### Crystals that contain selenium: shear modulus, elastic constant C12 and Poisson's ratio

Using MACE 0.3.16 at the MACE-MPA-0 level, we obtained the shear modulus, elastic constant C12 and Poisson's ratio of 10 crystals that contain selenium, as listed below.

| crystal | structure | shear modulus (GPa) | C12 (GPa) | Poisson's ratio |
|---|---|---|---|---|
| Ge3Se2S | P-3m1 | 32.81 | 34.8 | 0.28 |
| Fe5CuSe6 | R-3 | 29.73 | 40.5 | 0.27 |
| BeCdSeS | P3m1 | 22.85 | 38.6 | 0.33 |
| SnPb6Se7 | I4/mmm | 21.51 | 43.8 | 0.29 |
| Mg2Zn2TeSe3 | R3m | 18.34 | 31.4 | 0.32 |
| Mg3Hg2Se5 | I-4m2 | 15.46 | 22.3 | 0.33 |
| Mg4Ta2Se9 | P-3c1 | 15.36 | 39.3 | 0.36 |
| ZnCdHgSe3 | P3m1 | 14.65 | 32.3 | 0.35 |
| AlGaIn2Se6 | P-6m2 | 13.57 | 68.4 | 0.39 |
| Mn2Hg2SeS3 | R3m | 11.58 | 36.9 | 0.38 |

With few exceptions, the Poisson's ratio is lower where the shear modulus is higher. For BeCdSeS and Mg2Zn2TeSe3, the trend does not hold: the shear modulus is 22.85 GPa for BeCdSeS and 18.34 GPa for Mg2Zn2TeSe3, whereas the Poisson's ratio is 0.33 and 0.32, respectively, so the Poisson's ratio of BeCdSeS is higher. At 32.81 GPa, the shear modulus of Ge3Se2S is the highest in the table. That of Mn2Hg2SeS3, 11.58 GPa, is the lowest.